**Point defects in crystals that contain aluminium: calculated density of states near the Fermi level and pair interaction energy**

The table below lists the density of states near the Fermi level and pair interaction energy of 10 point defects in crystals that contain aluminium, calculated with r2SCAN in the unnamed plane-wave code.

```
crystal  crystal structure                                       defect  DOS within 0.4 eV of the Fermi level (states/eV per atom)  pair interaction energy, negative for attraction (eV)
AlNi             CsCl type  middle pair of Si dopants, cell of 32 atoms                                                      0.315                                                  0.354
TaAlCo2            Heusler  middle pair of Ir dopants, cell of 32 atoms                                                      0.207                                                 −0.038
Mn3Al10           P6_3/mmc     far pair of Ga dopants, cell of 26 atoms                                                      0.394                                                  0.008
ScAl             CsCl type  middle pair of Au dopants, cell of 32 atoms                                                      0.572                                                  0.013
AlRh             CsCl type  middle pair of Co dopants, cell of 32 atoms                                                      0.322                                                 −0.014
TiAl                P4/mmm     far pair of Ge dopants, cell of 32 atoms                                                      0.740                                                  0.051
TiAl2             I4_1/amd  middle pair of Ge dopants, cell of 24 atoms                                                      0.463                                                  0.088
AlPd             CsCl type  middle pair of Ga dopants, cell of 32 atoms                                                      0.322                                                  0.001
NbAl6W              I4/mmm     far pair of Zn dopants, cell of 32 atoms                                                      0.226                                                  0.189
ThAl2          cubic Laves     far pair of Zn dopants, cell of 24 atoms                                                      0.773                                                 −0.001
```

At the two ends of the pair interaction energy range stand AlNi (middle pair of Si dopants), at the top with 0.354 eV, and TaAlCo2 (middle pair of Ir dopants), at the bottom with −0.038 eV. Across the table, the pair interaction energy does not follow the density of states near the Fermi level in any obvious way.